## Calculated volume per atom and bulk modulus of crystals of four elements

This table contains 12 crystals of four elements. Their volume per atom and bulk modulus were not taken from experiment but calculated with SevenNet-0 in SevenNet.

```
crystal,structure,volume per atom (Å³),bulk modulus (GPa)
BaMnCoGe2,Fdd2,20.8,55.43
Ti4NiPt3Ge4,P-43m,17.3,134.16
La2ZrPbO6,R-3,16.8,89.47
Ba3RuSn2O9,P-3m1,14.4,137.05
Ti4CrFe2Ir,R3m,13.7,208.64
SrCaNb2O6,P4/mmm,13.5,178.58
MnZnNiRh,Pmmm,13.2,141.48
TaNbV2O8,C222,12.9,150.82
Na2TaNbO6,P4/mmm,12.8,186.93
La3TiAl2O9,Cmmm,11.5,175.49
Mn6GeSnC2,P4/mmm,11.4,207.50
Hf2MoCN2,P-3m1,11.4,289.37
```

The bulk modulus and the volume per atom largely run in opposite directions: the larger the volume per atom, the lower the bulk modulus in most cases. Against this tendency, the bulk modulus of Ti4CrFe2Ir (208.64 GPa) is higher than that of La3TiAl2O9 (175.49 GPa), even though the volume per atom of Ti4CrFe2Ir (13.7 Å³) is larger than that of La3TiAl2O9 (11.5 Å³). Averaged over the 3 crystals that contain germanium, the volume per atom is 16.5 Å³. For the other crystals the average is 13.4 Å³. The volume per atom of La3TiAl2O9 is 11.5 Å³ and that of Hf2MoCN2 is 11.4 Å³, so the two are close in this respect. Their bulk modulus, however, is 175.49 GPa and 289.37 GPa respectively.